Listed: minimum direct gap, electron affinity and ionisation energy of 12 films with (001) faces. All values were calculated with LAK in VASP. Prior to these calculations, all structures had been relaxed with r2SCAN.

```
crystal       crystal structure             film  minimum direct gap (eV)  electron affinity (eV)  ionisation energy (eV)
BaGeO3(001)          P2_12_12_1           12.8 Å                    4.165                    1.39                   5.475
BaO2(001)                I4/mmm           13.5 Å                    2.927                    1.77                   4.699
Hf2N2O(001)                C2/c            9.6 Å                    1.013                    2.06                   2.816
PbS(001)              rock salt            5.9 Å                    2.392                    2.43                   4.637
Sc2AlN3(001)               C2/m           17.7 Å                    1.484                    2.58                   3.809
YN(001)               rock salt           14.6 Å                    0.759                    2.71                   3.466
SnSe(001)             rock salt           12.0 Å                    1.105                    3.08                   4.186
Ge(001)                 diamond  8.5 Å, H-capped                    1.880                    3.09                   4.966
NbInO4(001)                P2/c           10.3 Å                    3.232                    3.85                   7.076
Na3SbS4(001)              I-43m           17.8 Å                    2.756                    3.86                   6.615
Al4GeO8(001)               C2/m            7.6 Å                    2.708                    4.20                   6.903
SnO2(001)                 Fd-3m            4.5 Å                    1.791                    4.80                   6.592
```

The ionisation energy and the minimum direct gap tend to increase together. Al4GeO8(001) and BaGeO3(001) run against this. Al4GeO8(001) has the higher ionisation energy (6.903 eV against 5.475 eV), but its minimum direct gap, 2.708 eV, is smaller than the 4.165 eV of BaGeO3(001). The tendency is also not followed by SnO2(001) when compared with BaO2(001). Although a higher ionisation energy is recorded for SnO2(001) (6.592 eV, against 4.699 eV for BaO2(001)), its minimum direct gap of 1.791 eV is smaller than that of BaO2(001), which is 2.927 eV. NbInO4(001) has the highest ionisation energy (7.076 eV) and Hf2N2O(001) the lowest ionisation energy (2.816 eV). Averaged over the 3 crystals that contain nitrogen, the ionisation energy is 3.364 eV. Over the remaining crystals it is 5.683 eV.